## Elastic constant C11, shear modulus, elastic constant C44 and elastic constant C13 for a set of crystals that contain phosphorus

The data cover 11 crystals that contain phosphorus. For each one the table gives the elastic constant C11, shear modulus, elastic constant C44 and elastic constant C13. We calculated them with PET-MAD-S 1.6, using UPET.

| crystal | structure | C11 (GPa) | shear modulus (GPa) | C44 (GPa) | C13 (GPa) |
|---|---|---|---|---|---|
| Al4P2S3 | P-6m2 | 164.2 | 30.8 | 15 | 34.06 |
| BaPd2SbP | P4mm | 121.4 | 23.9 | 24 | 43.92 |
| SrMg2P2 | P-3m1 | 114.3 | 44.4 | 48 | 25.19 |
| Ca3Ag3As2P | P-62m | 114.2 | 39.8 | 42 | 37.16 |
| Zn6As3P | R-3m | 112.0 | 30.4 | 29 | 48.26 |
| HfZnP2 | R3m | 110.8 | 17.9 | 9 | 48.27 |
| In6AsP5 | P3m1 | 108.0 | 28.7 | 25 | 36.98 |
| AlGaSbP | P3m1 | 102.2 | 33.6 | 29 | 30.05 |
| Ga4In2Sb4AsP | P3m1 | 97.7 | 29.8 | 26 | 25.77 |
| RbPb2PBr2 | P-6m2 | 41.5 | 14.3 | 20 | 21.22 |
| Cs2Rb2PI | R-3m | 13.4 | 3.1 | 4 | 5.72 |

Sorting by shear modulus roughly sorts by elastic constant C44 too. Crystals with a higher shear modulus mostly have a higher elastic constant C44. Compare Al4P2S3 and In6AsP5. Al4P2S3 has the higher shear modulus, 30.8 GPa against 28.7 GPa. But its elastic constant C44 is lower, 15 GPa against 25 GPa. Among these crystals, the elastic constant C44 of SrMg2P2 is highest, at 48 GPa. The elastic constant C44 of Cs2Rb2PI is lowest, at 4 GPa.